## A table of formation energy and density of states near the Fermi level for crystals that contain selenium

We begin with a table of 6 crystals that contain selenium and their formation energy and density of states near the Fermi level. The values come from calculations with vdW-DF3-opt2, carried out in Quantum ESPRESSO. The mean atomic mass in the table is not a result of the calculations. It follows directly from the formula.

| crystal | structure | mean atomic mass (u) | formation energy (eV/atom) | DOS within 0.2 eV of the Fermi level (states/eV per atom) |
|---|---|---|---|---|
| Nb2PdSe2S4 | C2/m | 64 | -0.91 | 0.17 |
| Sc2GeSe4 | R3m | 68 | -1.27 | 0.16 |
| Pt2TeSe2S | P3m1 | 118 | -0.37 | 0.33 |
| CuGeAsSe | R3m | 73 | -0.12 | 0.18 |
| Hf2TeSe2S | P3m1 | 112 | -1.32 | 0.22 |
| Cd3Te2Se | P-3m1 | 112 | -0.33 | 0.42 |

Among the crystals in the table, Cd3Te2Se has the highest density of states near the Fermi level (0.42 states/eV per atom), and Sc2GeSe4 has the lowest density of states near the Fermi level (0.16 states/eV per atom). Crystals with a higher mean atomic mass tend to have a higher density of states near the Fermi level as well.

We should not read too much into this tendency. For Sc2GeSe4 the mean atomic mass is 68 u and for Nb2PdSe2S4 it is 64 u, so Sc2GeSe4 has the higher mean atomic mass. Its density of states near the Fermi level, however, is lower, at 0.16 states/eV per atom against 0.17 states/eV per atom. The mean density of states near the Fermi level is 0.32 states/eV per atom for the 3 crystals that contain tellurium, and 0.17 states/eV per atom for those that do not.